# Computed density and volume per atom across crystals that contain oxygen

We ran BLYP+D3(BJ) calculations in the unnamed code for 17 crystals that contain oxygen, and the table shows the resulting density and volume per atom. The mean atomic mass column needs no calculation of its own, since the formula fixes it.

| crystal | structure | mean atomic mass (u) | density (g/cm³) | volume per atom (Å³) |
|---|---|---|---|---|
| BaTiO3 | R3m | 46.64 | 5.9 | 13.08 |
| Al2O3 | P-3m1 | 20.39 | 3.0 | 11.24 |
| CdO | rock salt | 64.20 | 8.0 | 13.34 |
| BaTiO3 | Amm2 | 46.64 | 5.9 | 13.06 |
| TiO2 | Pbcn | 26.62 | 4.3 | 10.31 |
| MgO | rock salt | 20.15 | 3.7 | 9.09 |
| NiO | rock salt | 37.35 | 6.6 | 9.35 |
| SnO2 | I4_1/amd | 50.24 | 5.9 | 14.07 |
| BaZrO3 | cubic perovskite | 55.31 | 6.1 | 14.97 |
| SnO2 | Pnnm | 50.24 | 6.7 | 12.48 |
| CaO | rock salt | 28.04 | 3.4 | 13.51 |
| ZnO | wurtzite | 40.69 | 5.6 | 12.14 |
| HfPbO3 | cubic perovskite | 86.74 | 10.0 | 14.35 |
| CoO | rock salt | 37.47 | 6.4 | 9.65 |
| SrO | rock salt | 51.81 | 5.1 | 16.98 |
| CuO | Cccm | 39.77 | 6.0 | 10.98 |
| SnO2 | rutile | 50.24 | 6.7 | 12.48 |

- Looking at density and mean atomic mass side by side, most crystals with a higher density also show a higher mean atomic mass.
- An example that goes the other way: the density of NiO (6.6 g/cm³) is higher than that of SrO (5.1 g/cm³), and still NiO has a lower mean atomic mass, 37.35 u compared with 51.81 u.
- The atoms in SrO take up 16.98 Å³ each and those in NiO take up 9.35 Å³. That difference is what makes SrO less dense, even with its heavier atoms.
- Take MgO 3.7 g/cm³, CaO 3.4 g/cm³, SrO 5.1 g/cm³: a single element moves down its group, and the density does not follow a steady trend along the way.
- If you sort by density, HfPbO3 comes out on top with 10.0 g/cm³, while Al2O3 sits at the bottom with 3.0 g/cm³.